# Films that contain aluminium, electron affinity, mean nearest-neighbour distance and surface energy

This page lists the electron affinity, mean nearest-neighbour distance and surface energy of 13 films that contain aluminium. I calculated all values with PBEsol in VASP.

```
crystal          crystal structure    film  electron affinity (eV)  mean nearest-neighbour distance (Å)  surface energy (J/m²)
AlGa4N5(100)                   I-4   7.1 Å                     5.7                                 1.87                  3.489
GaAlN2(010)                     Cm   6.3 Å                     3.6                                 1.84                  2.124
Al2PN(010)                      Cm  15.6 Å                     3.3                                 1.99                  1.046
Al2InP3(100)                  Imm2   5.9 Å                     5.0                                 2.37                  0.933
Al2In2As3P(010)                 Cm   8.2 Å                     4.1                                 2.45                  0.671
AlGa2As2P(010)                  Cm   7.9 Å                     4.2                                 2.37                  0.775
Al2SiGeO7(010)                  Cm   7.8 Å                     4.5                                 1.72                  1.678
GaAlSb2(010)                Pmc2_1  15.0 Å                     4.1                                 2.64                  0.548
Al2GaP3(11-20)                P3m1   7.7 Å                     4.4                                 2.33                  0.941
Sc3AlN4(010)                P2_1/m   7.7 Å                     3.0                                 2.04                  2.876
Al2O3(11-20)                  R-3c   7.2 Å                     3.7                                 1.82                  2.134
AlGa2P3(100)                 I-4m2   7.7 Å                     4.3                                 2.33                  0.907
AlN(11-20)                wurtzite   9.3 Å                     2.9                                 1.84                  2.428
```

Between surface energy and electron affinity there is no clear pattern in this table.